Listed below are 7 films that contain titanium with their work function, mean nearest-neighbour distance and density of states near the Fermi level, calculated in the unnamed plane-wave code at the LDA level.

```
crystal,crystal structure,film,work function (eV),mean nearest-neighbour distance (Å),DOS within 0.2 eV of the Fermi level (states/eV per atom)
Ti2InAg(110),P4mm,7.0 Å,4.418,2.727,1.450
TiAg(110),P4/nmm,4.0 Å,4.222,2.694,1.285
Ti2Al3(111),–,"12 Å, Ti at the surface",4.599,2.746,0.978
Ti2CoCu(010),P2_1/m,6.0 Å,3.726,2.282,0.861
Ti2Ta3NbSi6(100),–,"10 Å, Nb at the surface",4.326,2.540,0.661
TiTaNbC3(11-20),P3m1,6.2 Å,4.355,2.071,0.467
Ti5WC6(100),C2/m,19.2 Å,4.378,2.100,0.259
```

In the table, the density of states near the Fermi level of Ti2InAg(110) (1.450 states/eV per atom) is the highest, and that of Ti5WC6(100) (0.259 states/eV per atom) the lowest. Across the table, the density of states near the Fermi level mostly increases with the mean nearest-neighbour distance. Compared with Ti2InAg(110), Ti2Al3(111) has a larger mean nearest-neighbour distance (2.746 Å against 2.727 Å) but a density of states near the Fermi level that is lower (0.978 states/eV per atom against 1.450 states/eV per atom). This pair runs against the tendency.